Table of density of states near the Fermi level and maximum atomic spin moment for crystals that contain platinum

Calculated values (LDA, GPAW) of the density of states near the Fermi level and maximum atomic spin moment for 11 crystals that contain platinum follow. All calculations use structures relaxed earlier with PBEsol. The formula alone determines the mean atomic mass given in the table.

```
crystal     structure  DOS within 0.2 eV of the Fermi level (states/eV per atom)  mean atomic mass (u)  max. spin moment of an atom (μB)
FeCoPt2B2        Fmm2                                                      0.766                 87.76                               2.1
MnCo2Pt5         Cmmm                                                      1.199                143.53                               3.2
CoPdPtRu         Pmmm                                                      1.593                115.38                               1.3
MnNi5Pt2         Cmmm                                                      1.536                 92.32                               3.0
Al4CoNiPt2       I4mm                                                      0.504                 76.96                               0.0
Ni2Pt           P-3m1                                                      1.655                104.16                               0.7
Fe2CoPt        I4/mmm                                                      1.222                 91.43                               2.5
Co3Pd3PtW       P-4m2                                                      0.910                109.37                               1.0
Co2PdPt          C2/m                                                      1.089                104.84                               1.8
Nb2FePt3         R-3m                                                      1.348                137.82                               2.0
FeNiPdPt         Pmmm                                                      0.965                104.01                               3.0
```

Knowing the mean atomic mass of a crystal in this table says little about its maximum atomic spin moment.